### Calculated surface energy, density of states near the Fermi level and work function for films with (110) faces

We consider 11 films with (110) faces. Their surface energy, density of states near the Fermi level and work function were calculated with CP2K 2026.2 at the PBE level and are listed below.

| crystal | crystal structure | film | surface energy (J/m²) | DOS within 0.2 eV of the Fermi level (states/eV per atom) | work function (eV) |
|---|---|---|---|---|---|
| LuH2(110) | fluorite | 3.5 Å | 1.163 | 0.3 | 2.4 |
| HfWTe8(110) | P422 | 14.0 Å | 0.155 | 0.3 | 3.2 |
| WO2(110) | P4_2/mnm | 10.5 Å | 1.682 | 0.4 | 5.0 |
| Li3Hg(110) | Fm-3m | 4.6 Å | 0.580 | 0.5 | 3.1 |
| TiNbSi4(110) | F222 | 6.3 Å | 2.394 | 0.6 | 4.3 |
| LiNi2Sn(110) | Heusler | 6.4 Å | 1.049 | 0.6 | 4.2 |
| WMo(110) | CsCl type | 13.5 Å | 3.069 | 0.7 | 4.6 |
| Hf2NiRu(110) | Heusler | 4.5 Å | 1.712 | 0.8 | 3.8 |
| VB(110) | rock salt | 7.6 Å | 3.919 | 0.8 | 4.4 |
| ScGa(110) | CsCl type | 9.5 Å | 1.137 | 0.8 | 3.7 |
| SrMg(110) | CsCl type | 8.9 Å | 0.502 | 1.2 | 2.8 |

In general, a larger work function goes together with a higher surface energy. HfWTe8(110) and LuH2(110) form an exception: with work function values of 3.2 eV and 2.4 eV, the surface energy of HfWTe8(110) (0.155 J/m²) is lower than that of LuH2(110) (1.163 J/m²). Likewise, WO2(110) has a larger work function than TiNbSi4(110), 5.0 eV as opposed to 4.3 eV, but its surface energy of 1.682 J/m² is lower than that of TiNbSi4(110), which is 2.394 J/m². The work function ranges from 2.4 eV for LuH2(110) to 5.0 eV for WO2(110).